The following table contains change in volume per atom, distance to the site's neighbours and density of states near the Fermi level for 10 point defects in crystals that contain niobium. The values were calculated with the unnamed code at the PBE+D3(BJ) level.

```
crystal,crystal structure,defect,change in volume (%),mean distance to neighbours (Å),DOS within 0.4 eV of the Fermi level (states/eV per atom)
NbSnTe4,P2/m,"In-doped, cell of 24 atoms",-0.268,2.99,0.527
NbSeS,Pm,25% Bi,8.792,2.80,0.504
NbMoSe4,Pmma,"S-doped, cell of 24 atoms",-0.584,2.43,0.480
NbWTeSe3,P3m1,"Ta-doped, cell of 24 atoms",0.124,2.66,0.461
NbMoSe2S2,P-6m2,"P-doped, cell of 24 atoms",-0.602,2.43,0.408
NbWSe4,P-6m2,2.78% Cl,-0.309,2.48,0.355
NbWSe2S2,P3m1,12.5% Bi,1.520,3.02,0.299
HfNbSnS6,P3m1,"Ta-doped, cell of 36 atoms",-1.531,2.47,0.298
HfNbS4,P-3m1,"Sb-doped, cell of 24 atoms",4.414,2.61,0.240
NbMo3Se8,P-6m2,"Sb-doped, cell of 48 atoms",1.396,2.74,0.178
```

Crystals with a larger distance to the site's neighbours tend to have a larger change in volume per atom as well. This tendency is not followed by In-doped NbSnTe4 and Sb-doped HfNbS4. Although In-doped NbSnTe4 has the larger distance to the site's neighbours (2.99 Å against 2.61 Å), its change in volume per atom is smaller (−0.268 % against 4.414 %). Of all entries, the change in volume per atom is largest for NbSeS with 25% Bi (8.792 %) and smallest for Ta-doped HfNbSnS6 (−1.531 %).